### Electron affinity, band gap and ionisation energy of films that contain indium

16 films that contain indium listed. Their electron affinity, band gap and ionisation energy were calculated with PBE+D3(BJ), run in SIESTA. Structures were relaxed beforehand with a different method, PBE.

```
crystal             crystal structure    film  electron affinity (eV)  band gap (eV)  ionisation energy (eV)
LiInTe2(11-20)                   P3m1   4.6 Å                    3.55            2.1                   5.664
AlIn4As3P2(11-20)                 R3m   8.5 Å                    3.76            1.3                   5.021
Ga4InSb5(11-20)                   R3m   8.9 Å                    3.80            0.7                   4.448
Ga2In3As3P2(11-20)                R3m   8.4 Å                    3.80            1.2                   5.020
In5As2P3(010)                      Cm   8.6 Å                    3.81            1.2                   4.990
In4SbAs3(11-20)                  P3m1   8.9 Å                    3.85            1.0                   4.864
In5As3P2(11-20)                   R3m   8.6 Å                    3.85            1.1                   4.937
InCuSe2(110)                    I-42d   4.2 Å                    3.85            1.4                   5.209
InAlN2(100)                    Pna2_1   5.8 Å                    3.95            1.3                   5.258
MgAlInO4(11-20)                   R3m   6.6 Å                    3.96            1.8                   5.743
InAs(110)                 zinc blende   8.8 Å                    3.98            0.9                   4.870
GaInAs2(11-20)                    R3m  10.6 Å                    3.99            0.8                   4.806
Al4InAs2P3(11-20)                 R3m   8.0 Å                    4.01            1.3                   5.334
GaIn2Sb2As(010)                    Cm   6.7 Å                    4.23            0.4                   4.649
GaIn2As2N(100)                  I-4m2   4.0 Å                    4.25            0.3                   4.536
Ga2InN3(010)                       Cm  10.0 Å                    4.27            0.9                   5.157
```

The ionisation energy of MgAlInO4(11-20) is the highest here, 5.743 eV. That of Ga4InSb5(11-20) is the lowest, 4.448 eV. Crystals with a larger band gap mostly have a higher ionisation energy too. Not without exceptions. Not all pairs follow. For In5As2P3(010), band gap is 1.2 eV and ionisation energy is 4.990 eV. For Ga2InN3(010), band gap is 0.9 eV and ionisation energy is 5.157 eV. So the larger band gap comes with the lower ionisation energy here. Split the table. The 3 crystals that contain antimony have a mean ionisation energy of 4.654 eV. The remaining ones have 5.119 eV.